For 13 crystals of space group P-3m1 that contain oxygen, the mean nearest-neighbour distance, density and minimum direct gap were calculated with PBE+D3(BJ), using VASP 6.6.1, and are listed below.

| crystal | mean nearest-neighbour distance (Å) | density (g/cm³) | minimum direct gap (eV) |
|---|---|---|---|
| HfGa2CdO6 | 1.980 | 7.318 | 1.17 |
| La2O3 | 2.428 | 6.671 | 3.98 |
| ZrHfO4 | 2.108 | 6.591 | 4.42 |
| Al2HgSiO6 | 1.847 | 5.674 | 0.23 |
| HfSb2H2O6 | 1.831 | 5.122 | 2.88 |
| NiO2 | 1.881 | 4.985 | 1.02 |
| CdH2O2 | 1.247 | 4.853 | 2.04 |
| ZrSb2H2O6 | 1.834 | 4.274 | 3.08 |
| TiSb2H2O6 | 1.823 | 4.039 | 2.28 |
| Mg4H2O5 | 1.689 | 3.166 | 4.47 |
| Li2MgO2 | 1.947 | 2.805 | 5.24 |
| Mg2H2O3 | 1.448 | 2.785 | 4.08 |
| MgH2O2 | 1.196 | 2.457 | 4.53 |

Crystals with a larger mean nearest-neighbour distance tend to have a higher density. Li2MgO2 and HfSb2H2O6 depart from this tendency. The mean nearest-neighbour distance of Li2MgO2 is larger (1.947 Å against 1.831 Å), but its density is lower (2.805 g/cm³ against 5.122 g/cm³).